## Densities of crystals of space group P4/mmm that contain oxygen

For 13 crystals of space group P4/mmm that contain oxygen, the table gives the densities that PBEsol calculations in CP2K 2026.2 yield. We take the mean atomic mass from the chemical formula. No calculation is needed for it.

\begin{tabular}{lrr}
\hline
crystal & mean atomic mass (u) & density (g/cm³) \\
\hline
Ca2SO & 32.05 & 2.823 \\
SrMgNb2O6 & 39.37 & 5.060 \\
Sr2TiSnO6 & 43.78 & 5.626 \\
K2TaNbO6 & 44.80 & 5.861 \\
K2TaSbO6 & 47.69 & 6.143 \\
Sr2TiPbO6 & 52.63 & 6.314 \\
NbGaCd2O6 & 48.34 & 6.654 \\
Ba2TaFeO6 & 60.74 & 7.547 \\
BaSn2PbO6 & 67.79 & 7.797 \\
Ba2TaBiO6 & 76.06 & 7.899 \\
NbPb2BiO6 & 81.23 & 8.718 \\
VPb2BiO6 & 77.03 & 8.817 \\
TaPb2BiO6 & 90.03 & 9.717 \\
\hline
\end{tabular}

The mean atomic mass and the density tend to rise together: a higher mean atomic mass usually comes with a higher density. Sr2TiPbO6 runs against this tendency: its mean atomic mass is higher than that of NbGaCd2O6 (52.63 u against 48.34 u), yet its density is lower (6.314 g/cm³ against 6.654 g/cm³). Density divides the mean atomic mass by the volume per atom. The heavier atoms of Sr2TiPbO6 raise the numerator, but its volume per atom of 13.8 Å³, against 12.1 Å³ for NbGaCd2O6, raises the denominator even more, so Sr2TiPbO6 is less dense. If we average over the 4 crystals that contain bismuth, we obtain a density of 8.788 g/cm³. The remaining crystals give 5.981 g/cm³. The density shows no steady trend as we replace one element by the next one down its group: VPb2BiO6 8.817 g/cm³, NbPb2BiO6 8.718 g/cm³, TaPb2BiO6 9.717 g/cm³.